# Computed net spin moment per atom, maximum zone-centre phonon frequency without LO shift and minimum optical phonon frequency for crystals of space group F-43m

This table lists the net spin moment per atom, maximum zone-centre phonon frequency without LO shift and minimum optical phonon frequency of 8 crystals of space group F-43m, calculated with PBEsol in the unnamed code. No calculation is needed for the mean atomic mass, since the formula fixes it.

| crystal | mean atomic mass (u) | net moment per atom (μB) | max. phonon at Γ, no LO shift (cm⁻¹) | min. optical phonon at Γ (cm⁻¹) |
|---|---|---|---|---|
| TiNi4SiO8 | 31.34 | 0.57 | 753.06 | 151 |
| TiNi4GeO8 | 34.52 | 0.57 | 712.43 | 158 |
| TiNi4SnO8 | 37.81 | 0.57 | 672.56 | 141 |
| TiNi4PbO8 | 44.13 | 0.55 | 637.85 | 106 |
| Fe2CoGe | 60.81 | 1.25 | 265.54 | 218 |
| MnCoOsSi | 83.05 | 1.00 | 312.13 | 199 |
| MnCoIrSi | 83.54 | 1.25 | 289.51 | 203 |
| MnInAgPd | 96.01 | 1.01 | 177.68 | 108 |

The maximum zone-centre phonon frequency without LO shift and the net spin moment per atom mostly move in opposite directions, so a higher maximum zone-centre phonon frequency without LO shift usually means a smaller net spin moment per atom. Compare TiNi4SiO8 with TiNi4PbO8. Although the maximum zone-centre phonon frequency without LO shift of TiNi4SiO8 is higher (753.06 cm⁻¹ against 637.85 cm⁻¹), its net spin moment per atom is larger, at 0.57 μB against 0.55 μB. The mean net spin moment per atom is 0.56 μB across the 4 crystals that contain oxygen, compared with 1.13 μB across the others.